## Survey of electron affinity, band gap and ionisation energy in sheets that contain bismuth

We ran HSE06 calculations in VASP for 6 sheets that contain bismuth. The table gives the resulting electron affinity, band gap and ionisation energy for each of them. All calculations start from structures relaxed earlier with r2SCAN+D3(BJ).

| crystal | form | electron affinity (eV) | band gap (eV) | ionisation energy (eV) |
|---|---|---|---|---|
| MnBi2Te4 | 2 layers | 3.88 | 1.23 | 5.1 |
| BiSbTe2Se | 2 layers | 4.44 | 0.83 | 5.3 |
| Bi2Te3 | 3 layers | 4.43 | 0.93 | 5.4 |
| Bi4Sb2Te9 | single layer | 4.32 | 1.14 | 5.5 |
| Bi2Te2S | single layer | 4.39 | 1.46 | 5.8 |
| NbIr2BiS8 | 2 layers | 5.49 | 0.65 | 6.1 |

Sorting the table by electron affinity shows that the band gap mostly goes the other way, so a larger electron affinity tends to go with a smaller band gap. Compare Bi2Te2S with MnBi2Te4: the electron affinity is larger for Bi2Te2S (4.39 eV against 3.88 eV), while the band gap is larger (1.46 eV against 1.23 eV). A nearly equal electron affinity, 4.43 eV for Bi2Te3 and 4.39 eV for Bi2Te2S, does not mean a similar band gap: here it is 0.93 eV against 1.46 eV. The band gap spans from 0.65 eV for NbIr2BiS8 up to 1.46 eV for Bi2Te2S.